### Results for crystals of space group P4/mmm: longitudinal speed of sound and elastic constant C33

Listed are 12 crystals of space group P4/mmm with their longitudinal speed of sound and elastic constant C33, as calculated in UPET with PET-OMat-S.

| crystal | longitudinal speed of sound (km/s) | C33 (GPa) |
|---|---|---|
| ZrAlC2 | 8.050 | 304 |
| Ru2SiGe | 6.128 | 418 |
| Al2RhMo | 6.008 | 249 |
| Ti3AlCu2 | 5.633 | 155 |
| NbZnNi2 | 5.488 | 204 |
| TiTaCo2 | 5.055 | 284 |
| TiAl2Pt | 5.021 | 153 |
| Ti3TaCu2 | 4.880 | 154 |
| Al9CuAg2 | 4.437 | 104 |
| MnPt | 4.093 | 212 |
| KPd2As2 | 3.902 | 80 |
| HgPt | 3.207 | 177 |

Of the crystals listed, Ru2SiGe had the highest elastic constant C33, 418 GPa, and KPd2As2 the lowest elastic constant C33, 80 GPa. A tendency showed between longitudinal speed of sound and elastic constant C33: the two mostly rose together. The comparison of Ti3AlCu2 with MnPt ran the other way. With 5.633 km/s against 4.093 km/s, Ti3AlCu2 had the higher longitudinal speed of sound, yet its elastic constant C33 of 155 GPa was lower than the 212 GPa of MnPt. The longitudinal speed of sound was almost equal for Ru2SiGe and Al2RhMo, at 6.128 km/s and 6.008 km/s, while the elastic constant C33 differed clearly, at 418 GPa and 249 GPa.